Here, 16 sheets that contain sulfur are listed with their electron affinity, ionisation energy and band gap. Each value was computed with HSE03 in VASP 6.6.1. Before these calculations, all structures were relaxed with PBE+D3(BJ).

```json
[
  {"crystal": "SnS2", "form": "3 layers", "electron affinity (eV)": 5.0, "ionisation energy (eV)": 7.1, "band gap (eV)": 2.11},
  {"crystal": "Hf2TiSnS8", "form": "single layer", "electron affinity (eV)": 5.5, "ionisation energy (eV)": 6.8, "band gap (eV)": 1.29},
  {"crystal": "Bi2S3", "form": "single layer", "electron affinity (eV)": 5.2, "ionisation energy (eV)": 6.8, "band gap (eV)": 1.59},
  {"crystal": "SnSeS", "form": "single layer", "electron affinity (eV)": 5.1, "ionisation energy (eV)": 6.6, "band gap (eV)": 1.44},
  {"crystal": "Al2SeS", "form": "single layer", "electron affinity (eV)": 3.8, "ionisation energy (eV)": 6.5, "band gap (eV)": 2.66},
  {"crystal": "InS", "form": "turned 180°, S over a hollow", "electron affinity (eV)": 4.4, "ionisation energy (eV)": 6.4, "band gap (eV)": 2.03},
  {"crystal": "GaS", "form": "turned 180°, S over a hollow", "electron affinity (eV)": 3.7, "ionisation energy (eV)": 6.3, "band gap (eV)": 2.65},
  {"crystal": "Sb2S3", "form": "2 layers", "electron affinity (eV)": 4.7, "ionisation energy (eV)": 6.2, "band gap (eV)": 1.49},
  {"crystal": "GeSeS", "form": "2 layers", "electron affinity (eV)": 5.9, "ionisation energy (eV)": 6.2, "band gap (eV)": 0.34},
  {"crystal": "GeSnSe2S2", "form": "3 layers", "electron affinity (eV)": 5.5, "ionisation energy (eV)": 6.1, "band gap (eV)": 0.68},
  {"crystal": "HfSeS", "form": "2 layers", "electron affinity (eV)": 5.0, "ionisation energy (eV)": 6.1, "band gap (eV)": 1.17},
  {"crystal": "TiS2", "form": "single layer", "electron affinity (eV)": 5.6, "ionisation energy (eV)": 6.0, "band gap (eV)": 0.41},
  {"crystal": "GaInSeS", "form": "4 layers", "electron affinity (eV)": 4.5, "ionisation energy (eV)": 5.9, "band gap (eV)": 1.44},
  {"crystal": "PtS2", "form": "3 layers", "electron affinity (eV)": 4.8, "ionisation energy (eV)": 5.8, "band gap (eV)": 0.96},
  {"crystal": "MoS2", "form": "turned 180°, S over Mo", "electron affinity (eV)": 4.1, "ionisation energy (eV)": 5.7, "band gap (eV)": 1.64},
  {"crystal": "WS2", "form": "5 layers", "electron affinity (eV)": 4.0, "ionisation energy (eV)": 5.4, "band gap (eV)": 1.39}
]
```

The table spans values of the band gap from 0.34 eV to 2.66 eV. The top value is found for Al2SeS. The bottom value is found for GeSeS. Crystals with a larger electron affinity tend to have a smaller band gap. This is a general trend and not a strict rule. The trend does not hold for SnS2 and WS2. SnS2 has an electron affinity of 5.0 eV, while WS2 has 4.0 eV. However, SnS2 has a band gap of 2.11 eV, which is larger than the 1.39 eV of WS2. Another case is Bi2S3 compared with PtS2. Here Bi2S3 has 5.2 eV for the electron affinity and PtS2 has 4.8 eV. For the band gap, the value of Bi2S3 is 1.59 eV and that of PtS2 is 0.96 eV. This means that Bi2S3 has the larger electron affinity but a larger band gap.